For this entry we calculated the volume per atom and density of 11 crystals of space group Pmm2 that contain bismuth, using PET-MAD-S 1.6 as implemented in UPET. The mean atomic mass column is taken from the formula, not from any of the runs.

```
crystal,volume per atom (Å³),density (g/cm³),mean atomic mass (u)
Mg3BiAs,27.115,4.4,71
Al2Ga2BiSb3,29.949,5.3,96
AlGaBiP,25.754,5.4,84
In4BiSbP2,30.735,5.8,106
AlGaBiSb,30.677,5.8,107
AlGaBiAs,27.256,5.8,95
AlGaBiN,19.376,6.8,80
Nb2AuBiO6,13.470,8.5,69
Ag5Bi3Sb4,25.276,9.1,138
Ag6SnBi,19.719,10.3,122
Cu3Ag3Bi2,18.501,10.5,117
```

The largest volume per atom belongs to In4BiSbP2, with 30.735 Å³, and the smallest volume per atom to Nb2AuBiO6, with 13.470 Å³. There is a rough trend in the table: a larger volume per atom mostly comes with a lower density. An exception to watch for is In4BiSbP2. Its volume per atom of 30.735 Å³ is above the 27.115 Å³ of Mg3BiAs, and still its density (5.8 g/cm³) is higher than that of Mg3BiAs (4.4 g/cm³). The higher density of In4BiSbP2 compared with Mg3BiAs, despite its larger volume per atom, comes from its heavier atoms: 106 u on average against 71 u. Density is the mean atomic mass divided by the volume per atom, so nothing else is needed to explain it. Although AlGaBiP and Ag5Bi3Sb4 are close in volume per atom (25.754 Å³ and 25.276 Å³), they are well apart in density (5.4 g/cm³ and 9.1 g/cm³).